# Minimum direct gap and volume per atom of crystals that contain barium

Consider the 12 crystals that contain barium in the table below, whose minimum direct gap and volume per atom have been obtained from r2SCAN+D3(BJ) calculations run in GPAW. The mean atomic mass in the table is not a result of the calculations but follows directly from the formula.

| crystal | mean atomic mass (u) | minimum direct gap (eV) | volume per atom (Å³) |
|---|---|---|---|
| BaI2 (CdI2 type) | 130.4 | 4.5 | 52.38 |
| BaTe (rock salt) | 132.5 | 2.3 | 43.54 |
| BaSe (rock salt) | 108.2 | 2.5 | 36.32 |
| BaBr2 (P-62m) | 99.0 | 4.3 | 33.90 |
| BaS (rock salt) | 84.7 | 2.6 | 32.94 |
| Ba2AuAs (Heusler) | 136.6 | 1.1 | 31.47 |
| BaS2 (Cmce) | 67.2 | 2.3 | 30.32 |
| BaCl2 (Pnma) | 69.4 | 5.5 | 29.13 |
| BaS2 (Cmmm) | 67.2 | 1.8 | 29.13 |
| BaCl2 (P-62m) | 69.4 | 5.1 | 28.99 |
| BaS2 (I4/mmm) | 67.2 | 1.6 | 28.24 |
| BaO (rock salt) | 76.7 | 2.3 | 21.40 |

There is a general tendency for the volume per atom to be larger in crystals whose mean atomic mass is higher, even if not every pair follows it. One exception is BaO compared with BaS2 (Cmce). Its mean atomic mass of 76.7 u exceeds the 67.2 u of BaS2 (Cmce), while its volume per atom of 21.40 Å³ is smaller than the 30.32 Å³ of BaS2 (Cmce).